Single layers: calculated effective hole mass and effective electron mass

The effective hole mass and effective electron mass shown below for 6 single layers were calculated with LDA, with every run done in GPAW. All calculations start from structures previously relaxed with PBE+D3(BJ).

| crystal | hole mass (mₑ) | electron mass (mₑ) |
|---|---|---|
| BiSbTe3 | 0.350 | 0.1 |
| Bi2Te3 | 0.554 | 0.1 |
| BiAsTeSe2 | 0.655 | 0.1 |
| Bi2TeSe2 | 0.670 | 0.1 |
| CdMoTeO6 | 2.283 | 1.2 |
| InSe | 3.558 | 0.2 |

On the whole, the larger the effective electron mass, the larger the effective hole mass. The trend has exceptions. CdMoTeO6 has a larger effective electron mass than InSe (1.2 mₑ against 0.2 mₑ), yet its effective hole mass, 2.283 mₑ, is smaller than that of InSe, 3.558 mₑ. BiSbTe3 and InSe mark the lower and upper limits of the effective hole mass, with 0.350 mₑ and 3.558 mₑ respectively.